Status of the Fermi velocities calculations for crystals of the NiAs type

In this round I calculated Fermi velocities for 9 crystals of the NiAs type using Elk 10.4.9 with PBE, and I list the values here. I did not relax the structures in this step. They come from an earlier relaxation with PBEsol. The mean atomic mass column is taken from the formulas and not from any of the runs.

| crystal | mean atomic mass (u) | mean Fermi velocity (×10⁵ m/s) |
|---|---|---|
| CrN | 33.00 | 3.7 |
| NbC | 52.46 | 4.5 |
| NiSe | 68.83 | 4.2 |
| CoSe | 68.95 | 3.2 |
| NbAs | 83.91 | 3.0 |
| AgAs | 91.40 | 7.2 |
| PdTe | 117.01 | 6.0 |
| AgPt | 151.48 | 8.6 |
| InBi | 161.90 | 8.5 |

As far as I can see, the mean atomic mass tends to follow the Fermi velocity: where the Fermi velocity is higher, the mean atomic mass is usually higher too. The trend fails for NbC and NbAs. NbC leads in Fermi velocity, 4.5 ×10⁵ m/s to 3.0 ×10⁵ m/s, and yet its mean atomic mass of 52.46 u is lower than the 83.91 u of NbAs. I find the highest Fermi velocity for AgPt, at 8.6 ×10⁵ m/s, and the lowest Fermi velocity for NbAs, at 3.0 ×10⁵ m/s.